**Table of density of states near the Fermi level and work function for films that contain tantalum**

The table below lists 9 films that contain tantalum with their density of states near the Fermi level and work function, all calculated with r2SCAN in the unnamed plane-wave code.

| crystal | crystal structure | film | DOS within 0.2 eV of the Fermi level (states/eV per atom) | work function (eV) |
|---|---|---|---|---|
| Ta10CoNiMo8(110) | – | 9 Å, Ni at the surface | 0.7 | 4.72 |
| TaWMo2(010) | Cmm2 | 4.6 Å | 1.0 | 4.59 |
| TiTaAl4(010) | Amm2 | 5.8 Å | 0.5 | 4.31 |
| Ta2Ni3(100) | P4/nmm | 7.8 Å | 0.9 | 4.15 |
| Ti10Ta5Bi3P2(110) | – | 12 Å, P at the surface | 0.8 | 4.05 |
| Ta2NbC3(001) | Immm | 9.4 Å | 0.3 | 3.96 |
| Ta2Nb6Ru(101) | – | 9 Å, Ta at the surface | 1.0 | 3.79 |
| Ta2VC3(010) | Immm | 10.9 Å | 0.4 | 3.79 |
| TaW2Mo4(001) | – | 10 Å, Ta at the surface | 0.8 | 3.51 |

We find no clear connection between the density of states near the Fermi level and the work function in these crystals.